Computed density of states near the Fermi level, distance to the site's neighbours and maximum atomic spin moment for point defects in crystals that contain vanadium

All entries in the table come from PBEsol calculations in the unnamed code and give the density of states near the Fermi level, distance to the site's neighbours and maximum atomic spin moment of 9 point defects in crystals that contain vanadium.

```
crystal	crystal structure	defect	DOS within 0.4 eV of the Fermi level (states/eV per atom)	mean distance to neighbours (Å)	max. spin moment of an atom (μB)
V3As2Se3	P-62m	Te-doped, cell of 24 atoms	0.7	2.834	1.132
VPt3	I4/mmm	16.7% Au	0.9	2.759	0.787
VSe2	–	Al-doped, sheet, cell of 36 atoms	0.6	2.487	0.846
NbVAs2Cl2	P2/m	Ru-doped, cell of 24 atoms	0.5	2.452	0.570
NbVC2	P-6m2	N-doped, cell of 36 atoms	0.8	2.169	0.157
TiV3O8	P2/m	16.7% Sc	0.4	2.065	0.826
NbV3O8	C2/m	Ta-doped, cell of 48 atoms	0.5	1.975	1.048
VMnO4	Cmmm	12.5% Ti	0.4	1.938	2.287
NbVO4	Imm2	25% N	0.3	1.791	0.611
```

Values of distance to the site's neighbours range from 1.791 Å for NbVO4 with 25% N to 2.834 Å for Te-doped V3As2Se3. Crystals with a larger distance to the site's neighbours tend to have a higher density of states near the Fermi level as well. The trend does not hold for Al-doped VSe2 and N-doped NbVC2, among others: Al-doped VSe2 has the larger distance to the site's neighbours of the two (2.487 Å against 2.169 Å) but a lower density of states near the Fermi level (0.6 states/eV per atom against 0.8 states/eV per atom). The 4 crystals that contain oxygen have a mean distance to the site's neighbours of 1.942 Å, the others one of 2.540 Å.